### Results for crystals that contain oxygen: minimum direct gaps

For 10 crystals that contain oxygen we calculated minimum direct gaps with HSE03, using the unnamed code, and collected the results in the table. The geometries were taken from an earlier relaxation with r2SCAN. The mean atomic mass is not a result of the calculations. It follows directly from the formula.

```
crystal                    minimum direct gap (eV)  mean atomic mass (u)
Ag2BiO3 (Pnn2)                                1.44                 78.79
Zr2Pb3O7 (I4/mmm)                             2.87                 76.34
BaSn2PbO6 (P4/mmm)                            3.34                 67.79
ZrTiPb2O6 (R3m)                               4.04                 64.95
SrHfO3 (cubic perovskite)                     5.39                 62.82
SrTi2PbO6 (P4/mmm)                            3.18                 48.65
HfTiO4 (P-4m2)                                3.75                 48.39
HfTiGe2O6 (I4mm)                              3.74                 46.76
TaAlO4 (Cmc2_1)                               4.66                 45.32
LuYSi2O7 (C2)                                 6.31                 39.28
```

There is a tendency for the minimum direct gap to be smaller in crystals whose mean atomic mass is higher. SrHfO3 and HfTiGe2O6 go against this. The mean atomic mass is 62.82 u for SrHfO3 and 46.76 u for HfTiGe2O6, while the minimum direct gap is 5.39 eV for SrHfO3 and 3.74 eV for HfTiGe2O6, so SrHfO3 has the larger minimum direct gap despite its higher mean atomic mass.

Keep in mind that these calculations say nothing about whether every crystal here can actually be made. Some exist only on paper.